Crystals that contain oxygen: effective electron mass, minimum direct gap and effective hole mass

We calculated the effective electron mass, minimum direct gap and effective hole mass of 13 crystals that contain oxygen. The method was WC, and the program was GPAW. Before these calculations, all structures had been relaxed with PBEsol. Unlike the other columns, the mean atomic mass is not computed. It is fixed by the composition.

```
crystal                electron mass (mₑ)  minimum direct gap (eV)  mean atomic mass (u)  hole mass (mₑ)
SiGeSn2O8 (Cmmm)                    0.227                    1.399                 38.84           1.377
VPb2AsO6 (Amm2)                     2.093                    1.435                 63.63           0.576
Li4Ti2SiGeO10 (P-4m2)               2.149                    3.762                 21.34           1.513
ScInO3 (C2/m)                       0.412                    2.955                 41.55           2.705
Na2O (Pn-3m)                        0.244                    0.693                 20.66           0.851
MgZn2CdO4 (Pm)                      0.167                    0.754                 41.43           0.521
MgZnSn2O6 (R3)                      0.238                    2.057                 42.31           2.027
CdGeO3 (R-3c)                       0.177                    1.061                 46.61           1.938
CsO (Immm)                          0.565                    1.878                 74.45           1.512
ScInO3 (R32)                        0.348                    3.079                 41.55           1.374
Si3GeO8 (C2)                        0.613                    4.852                 23.74           2.343
Si2As2O (Cmc2_1)                    0.379                    1.214                 44.40           0.603
GeSnO4 (P6_3)                       0.450                    2.579                 42.56           3.297
```

The effective electron mass of Li4Ti2SiGeO10 is the largest in this set, at 2.149 mₑ. At the other end, MgZn2CdO4 has an effective electron mass of 0.167 mₑ. In this table, effective electron mass and minimum direct gap mostly rise together. A few crystals may depart from this. VPb2AsO6 and ScInO3 (R32) run against this trend. VPb2AsO6 has the larger effective electron mass (2.093 mₑ against 0.348 mₑ). Yet its minimum direct gap is smaller, at 1.435 eV against 3.079 eV.